Calculated densities of states near the Fermi level of crystals that contain hafnium

For 15 crystals that contain hafnium, the densities of states near the Fermi level were calculated in GPAW with LDA. The results are tabulated here. Geometries come from an earlier relaxation with PBE. Unlike the other columns, the mean atomic mass follows directly from the formula.

```json
[
  {"crystal": "HfCo2Si2", "structure": "I4/mmm", "mean atomic mass (u)": 71, "DOS within 0.2 eV of the Fermi level (states/eV per atom)": 0.54},
  {"crystal": "HfSiGe", "structure": "Fdd2", "mean atomic mass (u)": 93, "DOS within 0.2 eV of the Fermi level (states/eV per atom)": 0.34},
  {"crystal": "ZrHfPt6B", "structure": "P4mm", "mean atomic mass (u)": 161, "DOS within 0.2 eV of the Fermi level (states/eV per atom)": 0.30},
  {"crystal": "Hf3TaNbMn", "structure": "R3m", "mean atomic mass (u)": 144, "DOS within 0.2 eV of the Fermi level (states/eV per atom)": 0.87},
  {"crystal": "HfNi2Si2", "structure": "I4/mmm", "mean atomic mass (u)": 70, "DOS within 0.2 eV of the Fermi level (states/eV per atom)": 0.52},
  {"crystal": "HfTaSi2", "structure": "Pmmm", "mean atomic mass (u)": 104, "DOS within 0.2 eV of the Fermi level (states/eV per atom)": 0.52},
  {"crystal": "Hf3As2S3", "structure": "P-62m", "mean atomic mass (u)": 98, "DOS within 0.2 eV of the Fermi level (states/eV per atom)": 0.17},
  {"crystal": "Hf3Zn4W3", "structure": "Amm2", "mean atomic mass (u)": 135, "DOS within 0.2 eV of the Fermi level (states/eV per atom)": 0.95},
  {"crystal": "HfFeGe", "structure": "P-62m", "mean atomic mass (u)": 102, "DOS within 0.2 eV of the Fermi level (states/eV per atom)": 0.75},
  {"crystal": "HfW2N3", "structure": "P-3m1", "mean atomic mass (u)": 98, "DOS within 0.2 eV of the Fermi level (states/eV per atom)": 0.42},
  {"crystal": "HfMoS5", "structure": "I4mm", "mean atomic mass (u)": 62, "DOS within 0.2 eV of the Fermi level (states/eV per atom)": 0.56},
  {"crystal": "HfCrN2", "structure": "P4/mmm", "mean atomic mass (u)": 65, "DOS within 0.2 eV of the Fermi level (states/eV per atom)": 0.36},
  {"crystal": "Hf2CoPt3Si4", "structure": "P-4m2", "mean atomic mass (u)": 111, "DOS within 0.2 eV of the Fermi level (states/eV per atom)": 0.63},
  {"crystal": "Hf2Pt3Rh3B2", "structure": "P4mm", "mean atomic mass (u)": 127, "DOS within 0.2 eV of the Fermi level (states/eV per atom)": 0.34},
  {"crystal": "HfN", "structure": "rock salt", "mean atomic mass (u)": 96, "DOS within 0.2 eV of the Fermi level (states/eV per atom)": 0.30}
]
```

The highest density of states near the Fermi level belongs to Hf3Zn4W3, at 0.95 states/eV per atom. The lowest density of states near the Fermi level belongs to Hf3As2S3, at 0.17 states/eV per atom. No trend links the mean atomic mass to the density of states near the Fermi level among the listed crystals. These calculations do not show whether all of these crystals can be made. Some exist only on paper.